Calculation of mean nearest-neighbour distance, layer spacing and minimum direct gap for sheets that contain arsenic

Calculations were carried out with VASP at the PBE+D3(BJ) level for 14 sheets that contain arsenic. The mean nearest-neighbour distance, layer spacing and minimum direct gap obtained are listed below.

```
crystal                          form  mean nearest-neighbour distance (Å)  layer spacing (Å)  minimum direct gap (eV)
Ti2AsPCl2                    2 layers                                 2.45               5.90                    0.561
PtAsBr                       2 layers                                 2.55               6.01                    1.284
MoAsF                        2 layers                                 2.32               6.08                    0.982
HfTiAs2Br2                   2 layers                                 2.59               6.18                    0.623
NbAlAs2Br2                   2 layers                                 2.53               6.26                    0.491
ZrAsBr        turned 180°, As over As                                 2.69               6.43                    0.964
As2Se2S                      2 layers                                 2.45               6.61                    0.927
AsPTeSe2                     2 layers                                 2.51               6.66                    0.341
As2Te3                       2 layers                                 2.74               7.05                    0.581
SbAsTe2Se                    3 layers                                 2.88               9.64                    0.497
BiAsTe2Se                    2 layers                                 2.91               9.70                    0.563
Bi2SbAsTe5Se                 2 layers                                 2.95               9.91                    0.430
SbAsTeSe2     turned 180°, Se over Se                                 2.77              10.46                    0.522
BiAsTeSe2     turned 180°, Te over Se                                 2.83              10.49                    0.730
```

A larger layer spacing is, in most cases, accompanied by a larger mean nearest-neighbour distance. A departure from this tendency is seen for As2Se2S and PtAsBr. Although the layer spacing of As2Se2S (6.61 Å) is larger than that of PtAsBr (6.01 Å), its mean nearest-neighbour distance is smaller, at 2.45 Å against 2.55 Å. The extremes of the mean nearest-neighbour distance are given by Bi2SbAsTe5Se with 2.95 Å at the upper end and by MoAsF with 2.32 Å at the lower end.